Calculated band gaps for crystals that contain aluminium

This table covers 6 crystals that contain aluminium. The columns give band gaps, calculated with SCAN using VASP. Before these calculations, the structures had been relaxed with PBE. The formula of each crystal fixes its mean atomic mass. The calculations play no part in it.

| crystal | structure | mean atomic mass (u) | band gap (eV) |
|---|---|---|---|
| AlIn5As2N4 | Cm | 67.2 | 0.000 |
| AlGaN2O8 | C2 | 21.1 | 4.772 |
| Al2In2BN5 | R3m | 36.4 | 0.607 |
| AlInAs2 | P-4m2 | 72.9 | 0.735 |
| La2ScAlO6 | P4/mmm | 44.6 | 3.385 |
| CrAl5 | P6_322 | 31.2 | 0.000 |

Between the band gap and the mean atomic mass, this table shows no clear connection. The 3 crystals that contain indium have a mean band gap of 0.447 eV. The others average 2.719 eV.